Calculated maximum shift of a host atom, defect formation energy and outward shift of the neighbours of 7 point defects in crystals that contain caesium are collected in the table. All values were obtained with SevenNet-l3i5+D3(BJ) in SevenNet.

| crystal | crystal structure | defect | max. shift of a host atom (Å) | defect formation energy (eV) | mean outward shift of neighbours (Å) |
|---|---|---|---|---|---|
| Cs2Ge2Br3Cl3 | Cm | Cl vacancy (1-fold site), cell of 29 atoms | 0.686 | 2.49 | -0.7 |
| Cs2TeCl6 | Fm-3m | Cl vacancy, cell of 35 atoms | 0.242 | 1.55 | -0.1 |
| CsPH2O4 | P2_1/m | Cs vacancy, cell of 31 atoms | 0.180 | 5.05 | 0.0 |
| CsBr | rock salt | Cs vacancy, cell of 31 atoms | 0.069 | -0.92 | 0.0 |
| Cs2LiGaF6 | P-3m1 | Cs vacancy, cell of 29 atoms | 0.118 | 5.15 | 0.0 |
| Cs2HfF6 | P-3m1 | Cs vacancy, cell of 26 atoms | 0.142 | 5.21 | 0.1 |
| Cs2PtI6 | Fm-3m | Pt vacancy, cell of 35 atoms | 0.699 | 2.01 | 0.7 |

The Pt vacancy in Cs2PtI6 has the largest maximum shift of a host atom in the table, and the Cs vacancy in CsBr has the smallest maximum shift of a host atom. Across these crystals, the defect formation energy does not follow the maximum shift of a host atom in any clear way.

Energies are given for neutral defects, with the pure elements as the source and sink of exchanged atoms.